Calculated with r2SCAN+rVV10 in the unnamed code, the density and volume per atom of 19 crystals that contain tantalum are collected in the table below. Mean atomic masses in the table follow directly from the formulas and are not results of the calculations.

| crystal | mean atomic mass (u) | density (g/cm³) | volume per atom (Å³) |
|---|---|---|---|
| Ta6VC7 (Immm) | 87 | 13.42 | 10.792 |
| TaCo2Rh (P4/mmm) | 100 | 13.30 | 12.543 |
| ZrTa6C7 (Immm) | 90 | 13.26 | 11.281 |
| TaCrN (P4/nmm) | 82 | 12.48 | 10.953 |
| Ta8Nb2Ge5 (C2/m) | 133 | 12.29 | 17.977 |
| Hf2TaSi2 (P4/mbm) | 119 | 11.63 | 16.968 |
| Ta2Al3Pt (P6_3/mmc) | 106 | 11.55 | 15.289 |
| Ta2Al3Rh (P6_3/mmc) | 91 | 9.99 | 15.114 |
| TaVB4 (Pmma) | 46 | 8.99 | 8.473 |
| Ti3TaMn4 (Pmmm) | 68 | 8.57 | 13.191 |
| TaInO4 (P2/c) | 60 | 8.30 | 11.990 |
| Ba2TaInO6 (Fm-3m) | 67 | 7.80 | 14.183 |
| YTaO4 (P2/c) | 56 | 7.61 | 12.142 |
| Ba2ScTaO6 (Fm-3m) | 60 | 7.16 | 13.842 |
| TaNbH2O6 (R-3) | 37 | 6.96 | 8.868 |
| NaTaNbCuO6 (R3) | 46 | 6.72 | 11.277 |
| NaLiTaNbO6 (R3) | 40 | 5.91 | 11.232 |
| LaLuTa2S8 (Cm) | 78 | 5.57 | 23.172 |
| TaSi5C6 (P3m1) | 33 | 4.98 | 10.942 |

At 13.42 g/cm³, the density of Ta6VC7 is the highest in the set. That of TaSi5C6, 4.98 g/cm³, is the lowest. In general, a higher density goes with a higher mean atomic mass in this table.

An exception is TaVB4 against LaLuTa2S8: TaVB4 has the higher density of the two (8.99 g/cm³ against 5.57 g/cm³), yet its mean atomic mass of 46 u is lower than that of LaLuTa2S8 (78 u). The lower density of LaLuTa2S8 comes from its volume per atom of 23.172 Å³, compared with 8.473 Å³ for TaVB4. This outweighs the greater mass of its atoms. Consider TaCrN and Ta8Nb2Ge5: the densities are nearly equal, 12.48 g/cm³ and 12.29 g/cm³, but the mean atomic masses are 82 u and 133 u.